## Properties of films with (010) faces: work function and density of states near the Fermi level

This table contains work function and density of states near the Fermi level of 6 films with (010) faces, computed at the PBEsol level with CP2K. Structural relaxation had been carried out separately, with LDA, prior to these calculations.

| crystal | crystal structure | film | work function (eV) | DOS within 0.2 eV of the Fermi level (states/eV per atom) |
|---|---|---|---|---|
| WMo2(010) | Cmmm | 19.8 Å | 4.959 | 0.6 |
| TiSi2(010) | Fddd | 10.2 Å | 4.836 | 0.5 |
| CaSn(010) | Cmcm | 5.6 Å | 2.504 | 0.4 |
| RbKRe4As4(010) | C2/m | 4.0 Å | 4.138 | 1.0 |
| Si4Ge3C(010) | Cm | 5.5 Å | 5.095 | 0.3 |
| LiMg2Sn(010) | Cm | 8.1 Å | 3.834 | 0.2 |

Across the table, the density of states near the Fermi level shows no clear dependence on the work function.